For 15 crystals of space group R3, the band gap, effective hole mass and effective electron mass were obtained from LDA calculations in GPAW and are collected in the following table. The crystal structures had been relaxed beforehand with r2SCAN. The mean atomic mass in the table is not a result of the calculations but follows directly from the chemical formula.

```
crystal,band gap (eV),hole mass (mₑ),electron mass (mₑ),mean atomic mass (u)
Ge7C5,0.5,0.289,0.332,47
AlGa5N6,2.4,0.480,0.206,38
LuAlGa2Se6,0.4,0.762,0.081,82
Sc2GaInSe6,0.9,0.799,0.209,75
LuAlGa2S6,1.1,0.907,0.187,53
CsHgAs3O6,1.5,0.938,0.980,59
AlGa3O6,3.4,1.439,0.277,33
ScAlGa2O6,3.6,1.974,0.370,31
LuAlGa2O6,3.1,1.992,0.319,44
Al3InO6,3.7,2.167,0.375,29
Li2SnTeO6,2.0,2.380,0.480,36
Zn2SiSnO6,2.1,2.485,0.252,37
Zn2GeSnO6,1.4,2.690,0.202,42
LuAl2GaO6,3.9,3.006,0.366,39
ScInBi2O6,2.9,3.455,0.758,67
```

Crystals with a higher mean atomic mass tend to have a smaller band gap. This tendency does not hold for ScInBi2O6 and Zn2GeSnO6. Although ScInBi2O6 has the higher mean atomic mass of the two (67 u against 42 u), its band gap, 2.9 eV, is larger than that of Zn2GeSnO6, 1.4 eV. A further exception is found for LuAlGa2O6 and Li2SnTeO6. Although the mean atomic mass of LuAlGa2O6 is higher (44 u against 36 u), its band gap is larger (3.1 eV against 2.0 eV). Among the crystals considered, LuAl2GaO6 has the largest band gap, at 3.9 eV, while the smallest band gap, 0.4 eV, is obtained for LuAlGa2Se6.

The band gaps obtained with LDA are usually underestimated relative to measurement. It should be kept in mind that such calculations give no indication of whether every one of these crystals can be synthesized. Some are known only on paper.